This table contains the Debye temperature and mean nearest-neighbour distance of 14 crystals of space group I-4m2. All values were obtained from calculations with SevenNet-0 in SevenNet 0.13.0.

```
crystal,elastic Debye temperature (K),mean nearest-neighbour distance (Å)
In5Sb2P3,182.5,2.659
NiPtSi,221.4,2.403
In2CuPSe2,227.4,2.512
Si2Ge3Sn,237.4,2.470
Ga2CuPSe2,257.7,2.405
Al3SbAs2,288.5,2.520
Al2CuPSe2,297.9,2.405
ZrNiRuSi2,339.1,2.456
MgZn4O5,406.1,2.000
Be4CdS5,417.5,2.165
VSbO4,435.9,2.008
SiGeSn2O8,549.4,1.775
HfTiCN,574.9,2.188
HfSi2SnO8,581.5,1.725
```

The mean nearest-neighbour distance and the Debye temperature tend to move in opposite directions: crystals with a larger mean nearest-neighbour distance mostly show a lower Debye temperature. Compared with NiPtSi, Al3SbAs2 has the larger mean nearest-neighbour distance (2.520 Å against 2.403 Å) and nevertheless the higher Debye temperature (288.5 K against 221.4 K), contrary to the tendency.

Another case of this kind concerns HfTiCN and MgZn4O5. Of the two, HfTiCN has the larger mean nearest-neighbour distance, 2.188 Å as opposed to 2.000 Å, whereas its Debye temperature is higher: 574.9 K against 406.1 K for MgZn4O5. Replacing one element by the next member of its group, as in Al2CuPSe2 297.9 K, Ga2CuPSe2 257.7 K, In2CuPSe2 227.4 K, lowers the Debye temperature at each step.